Calculated degree of spin polarisation near the Fermi level and formation energy of crystals of three elements

The degree of spin polarisation near the Fermi level and formation energy of 12 crystals of three elements appear in the table that follows. They come from calculations with rSCAN, carried out in VASP.

| crystal | structure | degree of spin polarisation (%) | formation energy (eV/atom) |
|---|---|---|---|
| CoNiRu2 | P4/mmm | 7.0 | 0.253 |
| TaCrC2 | P4/mmm | 21.0 | -0.350 |
| Al2CoNi | P4/mmm | 26.5 | -0.629 |
| MnCo2Sn | Heusler | 27.3 | -0.184 |
| NbCrC2 | R-3m | 28.1 | -0.248 |
| TaCrC2 | R-3m | 33.3 | -0.350 |
| VWSb2 | P-6m2 | 36.5 | 0.340 |
| MnInCo2 | Heusler | 56.9 | -0.006 |
| NdAu2Si2 | I4/mmm | 63.3 | -0.648 |
| CoNi2Sn | Heusler | 69.3 | 0.045 |
| NdAu2Sn2 | I4/mmm | 71.2 | -0.559 |
| VPtSi | half-Heusler | 100.0 | -0.536 |

No clear tendency links the degrees of spin polarisation near the Fermi level to the formation energies of these crystals. Splitting the table, the mean degree of spin polarisation near the Fermi level is 27.5 % for the 3 crystals that contain chromium and 50.9 % for the remaining ones. At one end of the range of degrees of spin polarisation near the Fermi level stands VPtSi, with 100.0 %. At the other end is CoNiRu2, with 7.0 %.